Calculated change in volume per atom, distance to the site's neighbours and density of states near the Fermi level of 9 point defects in crystals that contain rhenium (PBE, the unnamed code).

```
crystal,crystal structure,defect,change in volume (%),mean distance to neighbours (Å),DOS within 0.4 eV of the Fermi level (states/eV per atom)
TaRe,Cmmm,"Mo-doped, cell of 32 atoms",0.159,2.777,0.5
Re2C,P6_3/mmc,"N-doped, cell of 24 atoms",-0.101,2.174,0.3
FeReAs,P-62m,"Sn-doped, cell of 27 atoms",2.103,2.417,0.9
NbReSi,P-62m,"Sb-doped, cell of 27 atoms",3.466,2.688,0.5
ScNb3Re2,Imm2,"Zr-doped, cell of 36 atoms",0.101,3.187,0.6
ReB2,P6_3/mmc,"Ti-doped, cell of 24 atoms",0.385,2.280,0.2
Pd3Ru3Re2,C2/m,"Au-doped, cell of 32 atoms",0.753,2.798,1.1
Sr2MgReO6,Fm-3m,"F-doped, cell of 40 atoms",0.629,2.075,0.3
ScTaNb2Re2,Imm2,12.5% Zr,0.828,2.737,0.6
```

Where the density of states near the Fermi level is higher, the distance to the site's neighbours is mostly larger as well. Sn-doped FeReAs is an exception: its density of states near the Fermi level is higher than that of Mo-doped TaRe (0.9 states/eV per atom against 0.5 states/eV per atom), yet its distance to the site's neighbours is smaller (2.417 Å against 2.777 Å). The distance to the site's neighbours is largest for Zr-doped ScNb3Re2 (3.187 Å) and smallest for F-doped Sr2MgReO6 (2.075 Å). Averaged over the 3 crystals that contain niobium, the distance to the site's neighbours is 2.871 Å. Over the others it is 2.420 Å.